### Data memo: distance to the site's neighbours and substitution energy of bismuth-doped crystals

For each of 13 bismuth-doped crystals, the distance to the site's neighbours and substitution energy were calculated with PBE using the unnamed plane-wave code and are given in the table below.

```
crystal    crystal structure                                                               defect  mean distance to neighbours (Å)  substitution energy (eV)
SrTiO3      cubic perovskite                                           Bi-doped, cell of 40 atoms                             2.13                      8.78
Si3Ge3N8                  Cc                                           Bi-doped, cell of 28 atoms                             2.16                      4.55
HfSiN2O                 P2_1                                           Bi-doped, cell of 30 atoms                             2.20                      6.45
MnAl2O4               spinel                                           Bi-doped, cell of 56 atoms                             2.21                      4.92
Zr2HfTiO8                 Pm                                           Bi-doped, cell of 48 atoms                             2.33                      6.33
ZrHf2CN2                P3m1                                           Bi-doped, cell of 24 atoms                             2.46                      6.77
Ca3PbF8               P4/mmm                                           Bi-doped, cell of 48 atoms                             2.52                      2.47
Ti3SnS8                    –                                    Bi-doped, sheet, cell of 36 atoms                             2.75                      3.86
Co4SiGe3                  R3                                           Bi-doped, cell of 32 atoms                             2.79                      3.18
TaS2                       –                                    Bi-doped, sheet, cell of 36 atoms                             2.81                      2.57
CdHgTeSe                 R3m                                           Bi-doped, cell of 28 atoms                             2.86                      1.86
CsCaCl3                 Cmmm  Bi-doped, −1.5% biaxial strain in the (110) plane, cell of 30 atoms                             2.88                      6.04
SnPb2Se3               P-3m1                                           Bi-doped, cell of 24 atoms                             3.02                      0.58
```

Bi-doped SrTiO3 has the highest substitution energy in the table, 8.78 eV, and Bi-doped SnPb2Se3 the lowest, 0.58 eV. Sorting by substitution energy shows a tendency: a higher substitution energy is usually paired with a smaller distance to the site's neighbours. Compare Bi-doped CsCaCl3 and Bi-doped Ca3PbF8. The substitution energy is 6.04 eV for Bi-doped CsCaCl3 and 2.47 eV for Bi-doped Ca3PbF8, and the distance to the site's neighbours is 2.88 Å for Bi-doped CsCaCl3 and 2.52 Å for Bi-doped Ca3PbF8. The crystal with the higher substitution energy thus has the larger distance to the site's neighbours, against the tendency. For the 4 crystals that contain oxygen, the mean substitution energy is 6.62 eV, compared with 3.54 eV for the others.

All defects are neutral, and defect energies refer to atoms exchanged with the pure elements.